### Calculated volume per atom, density, Fermi velocity and density of states near the Fermi level of elemental crystals

The table lists 17 elemental crystals with their volume per atom, density, Fermi velocity and density of states near the Fermi level. All values were calculated with RPBE in SIESTA 5.4.2.

```
crystal,structure,volume per atom (Å³),density (g/cm³),mean Fermi velocity (×10⁵ m/s),DOS within 0.2 eV of the Fermi level (states/eV per atom)
Au,bcc,18.682,17.51,13.9,0.29
Cu,fcc,12.388,8.52,11.2,0.30
Al,hcp,16.775,2.67,14.7,0.43
Mg,fcc,23.863,1.69,11.4,0.47
Li,hcp,20.586,0.56,7.7,0.49
In,bcc,29.652,6.43,13.9,0.49
Sb,Pm-3m,30.860,6.55,15.5,0.50
Mo,bcc,16.063,9.92,7.7,0.64
K,bcc,67.588,0.96,9.3,0.65
K,hcp,67.090,0.97,8.5,0.67
Ir,fcc,14.712,21.70,7.5,0.98
Zr,hcp,24.020,6.31,3.3,1.02
Ir,hcp,14.791,21.58,5.2,1.26
Ta,hcp,19.129,15.71,4.7,1.32
Mo,hcp,16.386,9.72,5.0,1.34
Nb,bcc,18.505,8.34,5.4,1.57
Pt,fcc,15.846,20.44,3.9,1.94
```

Crystals with a higher Fermi velocity mostly have a lower density of states near the Fermi level. An exception to the trend: Sb has a higher Fermi velocity than Cu (15.5 ×10⁵ m/s against 11.2 ×10⁵ m/s), but a higher density of states near the Fermi level (0.50 states/eV per atom against 0.30 states/eV per atom). Nb and Zr also break the trend. Nb has the higher Fermi velocity (5.4 ×10⁵ m/s against 3.3 ×10⁵ m/s), but its density of states near the Fermi level is higher (1.57 states/eV per atom against 1.02 states/eV per atom).